## Computed defect formation energy and maximum shift of a host atom, fluorine interstitials

We calculate the defect formation energy and maximum shift of a host atom of 7 fluorine interstitials with SevenNet-0+D3(BJ), using SevenNet, and collect the results in the table below.

```
crystal    crystal structure                            defect  defect formation energy (eV)  max. shift of a host atom (Å)
SnS2               CdI2 type  F interstitial, cell of 28 atoms                         −1.58                           1.98
ZrSe2              CdI2 type  F interstitial, cell of 25 atoms                         −1.71                           0.62
BeBr2                   Ibam  F interstitial, cell of 31 atoms                         −1.98                           0.49
SnO2                P4_2/mnm  F interstitial, cell of 25 atoms                          0.69                           0.46
MgZn4CdO6                 Cm  F interstitial, cell of 25 atoms                         −0.79                           0.22
AlGaO3                   R32  F interstitial, cell of 41 atoms                          1.49                           0.20
SrCaF4                  R-3m  F interstitial, cell of 25 atoms                          0.13                           0.13
```

Of all crystals in the table, the F interstitial in SnS2 has the largest maximum shift of a host atom (1.98 Å) and the F interstitial in SrCaF4 the smallest (0.13 Å). In most cases, a higher defect formation energy goes together with a smaller maximum shift of a host atom. One departure is seen for the F interstitial in SnS2, whose defect formation energy of −1.58 eV is higher than the −1.98 eV of the F interstitial in BeBr2, while its maximum shift of a host atom of 1.98 Å is larger than the 0.49 Å of the F interstitial in BeBr2.